**Crystals that contain molybdenum: volume per atom and density**

This table gives calculated values of volume per atom and density for 11 crystals that contain molybdenum. The calculations were done with AM05 in SIESTA.

| crystal | volume per atom (Å³) | density (g/cm³) |
|---|---|---|
| Rb4MoS4 (P-43m) | 33.8 | 3.1 |
| AlMo4S8 (F-43m) | 17.4 | 4.9 |
| Ta3Mo (P4/mmm) | 17.0 | 15.6 |
| NbMoAs2 (P-6m2) | 16.4 | 8.6 |
| TaW5Mo2 (I4/mmm) | 15.8 | 17.0 |
| WMo (Cmmm) | 15.5 | 14.9 |
| NbMoSiC (Pmn2_1) | 12.9 | 7.4 |
| Ni3Mo (Pmmn) | 11.3 | 10.0 |
| Li2MoO4 (spinel) | 10.9 | 3.8 |
| NbMoN2 (P-3m1) | 10.2 | 8.8 |
| AlMoN2 (P6_3/mmc) | 9.3 | 6.7 |

The largest volume per atom in this table is that of Rb4MoS4, 33.8 Å³, while the smallest is that of AlMoN2, 9.3 Å³. Sorting the table by volume per atom does not put the density into any recognisable order. To find the density, divide the mean atomic mass by the volume per atom. If the mass is in u and the volume in Å³, multiply the result by 1.6605 to convert it to g/cm³.